## A table of crystals that contain tin: band gap and volume per atom

Here are 13 crystals that contain tin, each with its band gap and volume per atom as calculated using PBEsol in CP2K.

| crystal | structure | band gap (eV) | volume per atom (Å³) |
|---|---|---|---|
| TiSn3Se4S4 | C2/m | 0.0 | 24.5 |
| Si3Ge3SnC | Pm | 0.0 | 20.3 |
| GeSn2N4 | P2_1/m | 0.3 | 15.7 |
| SnPbTeSe | P2_1/m | 0.0 | 30.8 |
| Si3SnO8 | P3 | 3.3 | 17.3 |
| SnSiO4 | Cc | 2.8 | 16.0 |
| ZnSnO2 | Pm | 0.8 | 15.8 |
| Ba2TiSnO6 | Fm-3m | 2.5 | 13.7 |
| TiSn | P6_3/mmc | 0.0 | 25.4 |
| Si5GeSn2C2 | Cm | 0.2 | 18.7 |
| AuPd5Sn6 | P-3m1 | 0.0 | 21.0 |
| CaTa4Sn3O14 | R-3m | 1.4 | 13.4 |
| TiNiSn | half-Heusler | 0.5 | 17.3 |

The band gap and the volume per atom pull in opposite directions for most of these crystals, a larger band gap generally coming with a smaller volume per atom. One pair that breaks the pattern is Si3SnO8 and GeSn2N4. Although Si3SnO8 has a larger band gap (3.3 eV, compared with 0.3 eV for GeSn2N4), its volume per atom is larger (17.3 Å³, compared with 15.7 Å³). The volume per atom spans the range from 13.4 Å³ for CaTa4Sn3O14 to 30.8 Å³ for SnPbTeSe. Those 5 crystals that contain oxygen come out at 15.2 Å³ for the mean volume per atom, and the remaining crystals at 21.7 Å³.